The following table holds the bulk modulus, Debye temperature and maximum zone-centre phonon frequency without LO shift of 13 crystals of two elements. All values come from calculations with r2SCAN in VASP.

```
crystal  structure  bulk modulus (GPa)  elastic Debye temperature (K)  max. phonon at Γ, no LO shift (cm⁻¹)
TaC      rock salt              339.98                          586.9                                   534
SiGe         P-3m1               84.31                          474.7                                   482
Ta2C     CdI2 type              271.60                          436.8                                   650
NiPd        P4/mmm              197.83                          383.8                                   249
SiS2         I-42d               30.44                          363.5                                   546
Mg2Ge         Pnma               58.14                          361.2                                   302
ThN      rock salt              187.12                          357.3                                   359
TaRh        P4/mmm              256.48                          322.2                                   199
PbF2      fluorite               78.41                          230.3                                   250
YAu      CsCl type               93.97                          219.0                                   100
PtSe      P4_2/mmc              119.09                          187.2                                   286
CdSe      wurtzite               52.00                          179.6                                   185
HgTe        P3_221               13.91                          111.8                                   176
```

The maximum zone-centre phonon frequency without LO shift and the Debye temperature tend to move together: where the maximum zone-centre phonon frequency without LO shift is higher, the Debye temperature is usually higher too. ThN departs from this tendency. Its maximum zone-centre phonon frequency without LO shift is higher than that of NiPd (359 cm⁻¹ against 249 cm⁻¹), but its Debye temperature is lower (357.3 K against 383.8 K). For the 3 crystals that contain tantalum, the mean maximum zone-centre phonon frequency without LO shift is 461 cm⁻¹, compared with 294 cm⁻¹ for the rest.